Crystals of space group R3m that contain oxygen and their calculated band gaps

For 10 crystals of space group R3m that contain oxygen, the band gaps were obtained from PBE+U calculations in Quantum ESPRESSO 7.5 and are collected in the following table. The crystal structures had been relaxed beforehand with PBEsol. The mean atomic mass is included for reference and is derived from the chemical formula rather than from the calculations.

```
crystal    mean atomic mass (u)  band gap (eV)
CuSbSeO                      70            0.5
NaSbSeO                      60            1.3
LiSbSeO                      56            1.3
BaTiO3                       47            2.6
InGaZnO4                     45            1.7
BaSrTi2O6                    42            2.4
ScZn3InO6                    41            1.8
LiCoSeO                      40            1.4
Zn3AlInO6                    39            1.8
ScZnAlO4                     29            3.6
```

Among the crystals considered, ScZnAlO4 has the largest band gap, at 3.6 eV, while the smallest band gap, 0.5 eV, is obtained for CuSbSeO. In most cases, the band gap is smaller where the mean atomic mass is higher. An exception is found for BaTiO3 and LiCoSeO. The mean atomic mass of BaTiO3 is higher (47 u against 40 u), yet its band gap is larger (2.6 eV against 1.4 eV). The mean band gap amounts to 1.1 eV for the 4 crystals that contain selenium and to 2.3 eV for the others.